Here, 11 point defects in crystals that contain oxygen are listed with their distance to the site's neighbours and change in volume per atom. Each value was computed with MACE-MPA-0 in MACE.

| crystal | crystal structure | defect | mean distance to neighbours (Å) | change in volume (%) |
|---|---|---|---|---|
| CaSnO3 | R-3 | 25% Ga | 2.066 | -1.438 |
| BaSnO3 | cubic perovskite | La-doped, cell of 40 atoms | 2.827 | -0.501 |
| TiNbO4 | Imm2 | 6.25% N | 1.972 | -0.129 |
| CaWO4 | I4_1/a | Bi-doped, cell of 48 atoms | 2.470 | 0.403 |
| AlGaO3 | R3 | N-doped, cell of 40 atoms | 1.937 | 0.410 |
| BaZrO3 | P4/mmm | 5.56% Cl, +1.5% biaxial strain in the (001) plane | 2.420 | 0.650 |
| SrBiClO2 | Cmcm | 25% Se | 3.676 | 0.826 |
| ZrO2 | P2_1/c | 12.5% Lu | 2.265 | 1.736 |
| BaPbO3 | I4/mcm | 8.33% F | 2.342 | 2.577 |
| SrTiO3 | P4/mmm | P-doped, +1% biaxial strain in the (001) plane, cell of 30 atoms | 2.282 | 4.604 |
| GaAgO2 | P6_3/mmc | 25% Sn | 2.170 | 6.683 |

I could not find a clear trend between the distance to the site's neighbours and the change in volume per atom in this table. The change in volume per atom ranges from -1.438 % for CaSnO3 with 25% Ga to 6.683 % for GaAgO2 with 25% Sn.